# Calculated surface energy, electron affinity, ionisation energy and band gap of films that contain aluminium

We report calculated surface energy, electron affinity, ionisation energy and band gap for 19 films that contain aluminium. Calculations used PBEsol in GPAW.

| crystal | crystal structure | film | surface energy (J/m²) | electron affinity (eV) | ionisation energy (eV) | band gap (eV) |
|---|---|---|---|---|---|---|
| AlNO4(001) | P2_1 | 7.9 Å | −1.084 | 6.35 | 8.187 | 1.84 |
| Al3AsPN(11-20) | P3m1 | 3.7 Å | 0.363 | 3.90 | 5.586 | 1.69 |
| LiAlS2(11-20) | R3m | 9.4 Å | 0.381 | 3.96 | 5.969 | 2.01 |
| Al2Ga3InSb6(10-10) | P31m | 6.6 Å | 0.538 | 4.52 | 5.020 | 0.50 |
| AlInAsP(11-20) | P3m1 | 8.1 Å | 0.571 | 3.92 | 5.359 | 1.44 |
| AlGa3Sb4(010) | Cm | 10.8 Å | 0.579 | 4.16 | 4.616 | 0.46 |
| Al3Sb2P(100) | Cmc2_1 | 12.5 Å | 0.625 | 4.00 | 5.170 | 1.17 |
| Al2GaAs3(100) | Imm2 | 4.0 Å | 0.639 | 3.78 | 5.527 | 1.75 |
| Al2SbAs(11-20) | R3m | 12.6 Å | 0.642 | 4.35 | 4.985 | 0.63 |
| Al2GaSb3(010) | Imm2 | 19.6 Å | 0.661 | 4.13 | 4.738 | 0.61 |
| AlIn3P4(11-20) | P3m1 | 6.1 Å | 0.710 | 4.40 | 5.574 | 1.18 |
| TaAlO4(100) | C2/m | 5.8 Å | 0.742 | 3.31 | 7.691 | 4.38 |
| Al4As3P(010) | Cm | 7.9 Å | 0.754 | 3.97 | 5.607 | 1.64 |
| Al3As2P(11-20) | P3m1 | 7.9 Å | 0.842 | 4.40 | 5.507 | 1.11 |
| AlBN2(100) | Pmn2_1 | 9.9 Å | 0.902 | 2.26 | 5.170 | 2.91 |
| Y3AlO6(010) | Cm | 5.2 Å | 1.019 | 2.02 | 4.724 | 2.71 |
| AlP(110) | zinc blende | 15.5 Å | 1.029 | 4.49 | 5.618 | 1.12 |
| YAlO3(100) | Pnma | 5.3 Å | 1.544 | 2.52 | 5.800 | 3.28 |
| GaAlN2(11-20) | P3m1 | 4.7 Å | 2.370 | 3.90 | 5.537 | 1.64 |

AlNO4(001) has the largest electron affinity in the table (6.35 eV), and Y3AlO6(010) has the smallest electron affinity (2.02 eV). In most cases the band gap is smaller where the electron affinity is larger. AlNO4(001) deviates from this trend: its electron affinity (6.35 eV) exceeds that of Al3Sb2P(100) (4.00 eV), yet its band gap (1.84 eV) is larger than that of Al3Sb2P(100) (1.17 eV). A further deviation occurs for AlP(110) and AlGa3Sb4(010). With electron affinity values of 4.49 eV and 4.16 eV, AlP(110) has the larger electron affinity, yet its band gap (1.12 eV) is larger than that of AlGa3Sb4(010) (0.46 eV).